The following table gives the net spin moment per atom and degree of spin polarisation near the Fermi level of 10 crystals that contain sulfur, as calculated with PBE in VASP.

| crystal | net moment per atom (μB) | degree of spin polarisation (%) |
|---|---|---|
| NaV2S4 (P2/m) | 0.06 | 9.1 |
| La2NiS4 (I4/mmm) | 0.14 | 49.7 |
| TaV2MoS6 (R3) | 0.31 | 59.2 |
| CrCu2SnS4 (I-42m) | 0.26 | 73.9 |
| SrVS3 (P6_3/mmc) | 0.15 | 79.2 |
| V2In2S3O3 (C2) | 0.39 | 86.0 |
| LaCrSO2 (P4/mmm) | 0.60 | 91.7 |
| PrMnSO2 (P4/mmm) | 1.18 | 93.1 |
| CuSO4 (F-43m) | 0.17 | 98.4 |
| NaLiMn2S4 (Pm) | 1.00 | 100.0 |

Crystals with a higher degree of spin polarisation near the Fermi level generally also had a larger net spin moment per atom. A comparison of CuSO4 and V2In2S3O3 gave a contrary result: CuSO4 had a higher degree of spin polarisation near the Fermi level (98.4 %, against 86.0 % for V2In2S3O3), but its net spin moment per atom was smaller (0.17 μB, against 0.39 μB). The degree of spin polarisation near the Fermi level was almost equal for CuSO4 (98.4 %) and NaLiMn2S4 (100.0 %), whereas the net spin moment per atom was 0.17 μB for the former and 1.00 μB for the latter. Separating the 4 crystals that contain oxygen from the others gave a mean degree of spin polarisation near the Fermi level of 92.3 % for the former and 61.9 % for the latter. The highest degree of spin polarisation near the Fermi level in the table was found for NaLiMn2S4 (100.0 %), the lowest for NaV2S4 (9.1 %).